### Results for point defects in crystals that contain oxygen: change in volume per atom, maximum gap near the Fermi level and distance to the site's neighbours

For 12 point defects in crystals that contain oxygen, I calculated the change in volume per atom, maximum gap near the Fermi level and distance to the site's neighbours with PBEsol, using GPAW 26.7.0. The values are collected below.

```
crystal    crystal structure                      defect  change in volume (%)  max. gap near the Fermi level (eV)  mean distance to neighbours (Å)
CsCuO                   Cmcm  Pb-doped, cell of 36 atoms                 2.362                                 0.4                           2.2455
Ba2PbO4               I4/mmm                      25% Cl                28.611                                 0.5                           2.5902
MgFe2SnO6                 R3  Bi-doped, cell of 40 atoms                 3.380                                 0.6                           2.2959
MgZn3O4                 P3m1  Cd-doped, cell of 32 atoms                 1.903                                 0.9                           2.1445
ZnO              zinc blende                     6.25% H                 0.301                                 1.3                           2.0021
WO3                   P4/nmm                      25% Ti                 0.020                                 1.3                           1.9129
In2O3                   R-3c                    12.5% Ce                 3.858                                 1.4                           2.3157
AlInO3                    Cm                    16.7% Sn                 0.610                                 1.7                           2.0421
BaSrTi2O6               Amm2                     8.33% F                 0.592                                 1.9                           2.1073
AlBO3                   R-3c  Ni-doped, cell of 40 atoms                 0.286                                 3.8                           1.9612
HfO2                  P2_1/c  Si-doped, cell of 24 atoms                -2.610                                 4.0                           2.0298
CsReO4              I4_1/amd  Mo-doped, cell of 24 atoms                 0.244                                 4.2                           1.7630
```

The largest change in volume per atom in the table belongs to Ba2PbO4 with 25% Cl (28.611 %), and the smallest to Si-doped HfO2 (-2.610 %). As a rule, though not without exceptions, a larger distance to the site's neighbours goes together with a larger change in volume per atom in this table. This does not hold for Si-doped HfO2 and Ni-doped AlBO3. Although the distance to the site's neighbours of Si-doped HfO2 is larger (2.0298 Å compared with 1.9612 Å), its change in volume per atom is smaller (-2.610 % compared with 0.286 %).